What the table holds is the effective electron mass, volume per atom and minimum direct gap of 8 crystals of space group Cmcm, and every value comes from an r2SCAN calculation run in VASP.

```
crystal	electron mass (mₑ)	volume per atom (Å³)	minimum direct gap (eV)
Cu2AgBr3	0.3	25.694	1.14
CsCu2Br3	0.4	29.372	1.90
CsAuSe	0.4	36.891	2.29
CsCu2Cl3	0.4	26.272	2.31
CsCu2I3	0.3	36.528	2.63
AgC2N3	0.4	14.181	3.51
CsBaI3	0.7	52.982	4.32
CsKCl2	0.5	35.861	5.21
```

- On the whole, effective electron mass and minimum direct gap go up together, in the sense that crystals whose effective electron mass is larger mostly have a larger minimum direct gap.
- Take CsCu2Br3 and CsCu2I3, though. The effective electron mass of CsCu2Br3 is larger, 0.4 mₑ to 0.3 mₑ, but its minimum direct gap, at 1.90 eV, is smaller than the 2.63 eV of CsCu2I3.
- Look at this series, where one element moves down its group and nothing else changes: CsCu2Cl3 2.31 eV, CsCu2Br3 1.90 eV, CsCu2I3 2.63 eV. The minimum direct gap goes up at some steps and down at others.
- The 4 crystals that contain copper have a mean minimum direct gap of 1.99 eV, and the rest a mean of 3.83 eV.
- Nothing in the table has a minimum direct gap above that of CsKCl2, 5.21 eV, or below that of Cu2AgBr3, 1.14 eV.